Computed surface energy and mean nearest-neighbour distance across films with (010) faces that contain silicon

For this table we calculated the surface energy and mean nearest-neighbour distance of 13 films with (010) faces that contain silicon, using PET-MAD-S 1.6 as implemented in UPET.

| crystal | crystal structure | film | surface energy (J/m²) | mean nearest-neighbour distance (Å) |
|---|---|---|---|---|
| ZrSiC2(010) | Pmc2_1 | 12.5 Å | 2.001 | 1.9496 |
| Si4GeC(010) | Cm | 3.6 Å | 1.083 | 1.9619 |
| Si3Ge3SnC(010) | Cm | 5.8 Å | 1.177 | 2.1621 |
| PdWSi(010) | Pnma | 7.3 Å | 2.222 | 2.4096 |
| Pd2SiGe(010) | Pmc2_1 | 6.2 Å | 1.568 | 2.4381 |
| TiSi(010) | Pnma | 5.4 Å | 2.053 | 2.4451 |
| TiSiGe(010) | Fdd2 | 4.3 Å | 1.680 | 2.4631 |
| HfTiSi4(010) | Amm2 | 5.4 Å | 2.190 | 2.4862 |
| ZrTiSi4(010) | Pmmn | 5.4 Å | 1.830 | 2.4955 |
| ZrTiSi2(010) | P2_1/m | 3.7 Å | 1.895 | 2.5098 |
| WMoSi2Ge2(010) | Amm2 | 9.2 Å | 1.836 | 2.5487 |
| ZrSi(010) | Pnma | 7.6 Å | 1.981 | 2.5548 |
| WSiGe(010) | Cmcm | 16.1 Å | 1.643 | 2.5913 |

The surface energy does not follow the mean nearest-neighbour distance in any obvious pattern within this set. Of all entries, ZrSiC2(010) has the smallest mean nearest-neighbour distance and WSiGe(010) the largest, at 1.9496 Å and 2.5913 Å respectively.